Elastic constant C12 and volume per atom of crystals that contain tin

The elastic constant C12 and volume per atom in this table came from PET-OMat-S calculations run in UPET, one for each of the 9 crystals that contain tin.

| crystal | structure | C12 (GPa) | volume per atom (Å³) |
|---|---|---|---|
| SnPb2Te2Se | P-3m1 | 22.2 | 32.78 |
| SrMg2SnH8 | P-3m1 | 22.2 | 16.59 |
| Sn2PbC3 | P3m1 | 54.1 | 17.24 |
| GdCo2GeSn | I4mm | 61.7 | 18.02 |
| NiCu5Sn6 | R-3 | 74.3 | 18.99 |
| Si5SnPbC5 | P3 | 79.4 | 13.60 |
| Mn2SiSn | P-6m2 | 85.1 | 16.00 |
| CoCu2Sn | P4mm | 118.2 | 14.05 |
| Cu3SnO | P-4m2 | 162.8 | 14.94 |

Among the 3 crystals that contain copper, the average elastic constant C12 was 118.4 GPa, against 54.1 GPa among all the others. We saw volume per atom run against elastic constant C12 in the main, so that a higher elastic constant C12 usually went with a smaller volume per atom. NiCu5Sn6 and SrMg2SnH8 were among the cases that broke the trend. With 74.3 GPa, NiCu5Sn6 had an elastic constant C12 that was higher than the 22.2 GPa of SrMg2SnH8, and still its volume per atom of 18.99 Å³ was larger than the 16.59 Å³ of SrMg2SnH8.

Calculations of this sort did not show which of these crystals can be made, and some of them have only ever existed on paper.